We calculated the density and lattice parameter a of 7 crystals with the Heusler structure that contain indium with PBE, using VASP, and collected the results in the table below.

```
crystal,density (g/cm³),a (Å)
InSn2Sb,7.005,7.66
Ca2NdIn,4.322,8.05
LuYIn2,7.876,7.47
MgInSn2,5.964,7.49
Ba2NdIn,5.351,8.72
YInAu2,11.559,7.00
Sr2NdIn,4.755,8.47
```

The density is highest for YInAu2 (11.559 g/cm³) and lowest for Ca2NdIn (4.322 g/cm³). As a rule, a larger lattice parameter a comes with a lower density here, with some exceptions. Ba2NdIn and Ca2NdIn run the other way. The lattice parameter a of Ba2NdIn, at 8.72 Å, is larger than the 8.05 Å of Ca2NdIn, yet the density of Ba2NdIn is higher, at 5.351 g/cm³ against 4.322 g/cm³. Swapping one element for the next one down its group raises the density each time: Ca2NdIn 4.322 g/cm³, Sr2NdIn 4.755 g/cm³, Ba2NdIn 5.351 g/cm³.